Table of work function and interlayer binding energy for 10 sheets that contain tellurium. The calculations were done in VASP with PBE+D3(BJ).

```
crystal                              form  work function (eV)  binding energy of the two layers (J/m²)
PtTe2       parallel, Te over a deeper Te                 4.3                                    0.719
VTe2                  parallel, Te over V                 4.5                                    0.579
In2Te3      parallel, Te over a deeper Te                 5.2                                    0.501
HfTe2       parallel, Te over a deeper Te                 4.7                                    0.498
HfTeSe            turned 180°, Te over Te                 4.8                                    0.416
Tl2GePbTe2        turned 180°, Te over Tl                 5.0                                    0.386
SiTe2                parallel, Te over Si                 4.8                                    0.382
ZrTe2             turned 180°, Te over Te                 4.8                                    0.317
HfTeS                 parallel, S over Te                 5.2                                    0.279
Ce2TeI2                parallel, I over I                 3.8                                    0.175
```

There is no obvious pattern linking work function to interlayer binding energy among these crystals.